### Calculated maximum shift of a host atom and defect formation energy of hydrogen interstitials

This table gives maximum shift of a host atom and defect formation energy for 8 hydrogen interstitials. They were computed in the unnamed plane-wave code at the rVV10 level.

| crystal | crystal structure | defect | max. shift of a host atom (Å) | defect formation energy (eV) |
|---|---|---|---|---|
| ZrHf3S8 | P-3m1 | H interstitial, cell of 37 atoms | 0.130 | 0.8 |
| TaS2 | R3m | H interstitial, cell of 25 atoms | 0.046 | −0.4 |
| NbMoTe4 | P-6m2 | H interstitial, cell of 25 atoms | 0.130 | −0.8 |
| Mn2Ga2S5 | P-3m1 | H interstitial, cell of 37 atoms | 0.599 | 0.9 |
| C | P6_3/mmc | H interstitial, cell of 49 atoms | 0.282 | 1.5 |
| WMoTe2S2 | P-6m2 | H interstitial, cell of 25 atoms | 0.047 | 0.4 |
| MoTe2 | P6_3/mmc | H interstitial, cell of 25 atoms | 0.096 | 0.6 |
| PdPtSe4 | P2/m | H interstitial, cell of 25 atoms | 0.444 | 0.7 |

The H interstitial in C has the highest defect formation energy, 1.5 eV, while the H interstitial in NbMoTe4 has the lowest, −0.8 eV. A larger maximum shift of a host atom is, as a rule, accompanied by a higher defect formation energy. The tendency does not hold for the H interstitial in NbMoTe4 and the H interstitial in WMoTe2S2. Although the maximum shift of a host atom of the H interstitial in NbMoTe4, 0.130 Å, is larger than that of the H interstitial in WMoTe2S2, 0.047 Å, its defect formation energy of −0.8 eV is lower than the 0.4 eV of the H interstitial in WMoTe2S2. Splitting the table gives a mean defect formation energy of 0.1 eV for the 3 crystals that contain molybdenum and 0.7 eV for all others. Only neutral defects are considered. Atoms removed or added are exchanged with the pure elements.